Band gap and surface energy relative to the bulk and H2 of films that contain tin

Here 6 films that contain tin appear with their band gap and surface energy relative to the bulk and H2, each computed with PBEsol using Quantum ESPRESSO 7.5.

```json
[
  {"crystal": "Si3Sn(100)", "crystal structure": "P2/m", "film": "11.4 Å, H-capped", "band gap (eV)": 0.43, "surface energy against bulk and H2 (J/m²)": 0.251},
  {"crystal": "Si2Ge3Sn(11-20)", "crystal structure": "P3m1", "film": "8.1 Å, H-capped", "band gap (eV)": 1.11, "surface energy against bulk and H2 (J/m²)": 0.212},
  {"crystal": "SiSn(110)", "crystal structure": "zinc blende", "film": "12.7 Å, H-capped", "band gap (eV)": 0.89, "surface energy against bulk and H2 (J/m²)": 0.297},
  {"crystal": "Si2GeSn(11-20)", "crystal structure": "P3m1", "film": "8.1 Å, H-capped", "band gap (eV)": 1.30, "surface energy against bulk and H2 (J/m²)": 0.187},
  {"crystal": "Si7Sn(010)", "crystal structure": "Cmm2", "film": "4.8 Å, H-capped", "band gap (eV)": 0.66, "surface energy against bulk and H2 (J/m²)": 0.379},
  {"crystal": "Si4GeSn(010)", "crystal structure": "Imm2", "film": "6.0 Å, H-capped", "band gap (eV)": 0.99, "surface energy against bulk and H2 (J/m²)": 0.220}
]
```

A higher surface energy relative to the bulk and H2 tends to go with a smaller band gap. SiSn(110) and Si3Sn(100) go against this tendency: SiSn(110) has the higher surface energy relative to the bulk and H2 (0.297 J/m² against 0.251 J/m²), yet its band gap is larger (0.89 eV against 0.43 eV). Crystals that contain germanium (3 of them) reach a mean band gap of 1.13 eV, against 0.66 eV for the rest.